The table below lists the minimum direct gap, lattice parameter a and formation energy of 7 crystals of space group I-42m that contain tellurium, all calculated with PBE in GPAW.

| crystal | minimum direct gap (eV) | a (Å) | formation energy (eV/atom) |
|---|---|---|---|
| Li3AsTe4 | 0.686 | 6.57 | -0.47 |
| Mn2InAgTe4 | 1.108 | 6.40 | -0.21 |
| Li3SbTe4 | 0.834 | 6.55 | -0.52 |
| NaMn2InTe4 | 1.442 | 6.61 | -0.34 |
| Li3PTe4 | 1.032 | 6.55 | -0.48 |
| Rb3NbTe4 | 1.514 | 7.87 | -0.73 |
| Mn2InCuTe4 | 0.903 | 6.25 | -0.20 |

The largest lattice parameter a in the table belongs to Rb3NbTe4 (7.87 Å), and the smallest to Mn2InCuTe4 (6.25 Å). On the whole, the formation energy runs against the lattice parameter a: where the lattice parameter a is larger, the formation energy tends to be lower. The tendency does not hold for NaMn2InTe4 and Li3SbTe4. Although the lattice parameter a of NaMn2InTe4 is larger (6.61 Å against 6.55 Å), its formation energy is higher than that of Li3SbTe4 (-0.34 eV/atom against -0.52 eV/atom). Moving down the group in the series Li3PTe4 6.55 Å, Li3AsTe4 6.57 Å, Li3SbTe4 6.55 Å, the lattice parameter a does not change monotonically. Taken as a group, the 3 crystals that contain indium have a mean lattice parameter a of 6.42 Å, the others one of 6.88 Å.